### Calculated densities of states near the Fermi level for crystals that contain carbon

This page collects calculated densities of states near the Fermi level for 8 crystals that contain carbon. The calculations used r2SCAN in Quantum ESPRESSO 7.5. The geometries come from an earlier relaxation with LDA. Note on the mass column: these values come from the formulas, not from the calculations.

| crystal | structure | DOS within 0.2 eV of the Fermi level (states/eV per atom) | mean atomic mass (u) |
|---|---|---|---|
| TiMoCN | P3m1 | 0.47 | 42 |
| ZrMoCN | P3m1 | 0.36 | 53 |
| HfMoCN | P3m1 | 0.34 | 75 |
| Hf3CN2 | P-3m1 | 0.26 | 96 |
| RbC8 | P6/mmm | 0.22 | 20 |
| TiCrCN | P4/mmm | 0.22 | 31 |
| WC | WC type | 0.15 | 98 |
| Sc2CO | P-6m2 | 0.04 | 29 |

In these crystals, density of states near the Fermi level and mean atomic mass do not appear to be related in any clear way.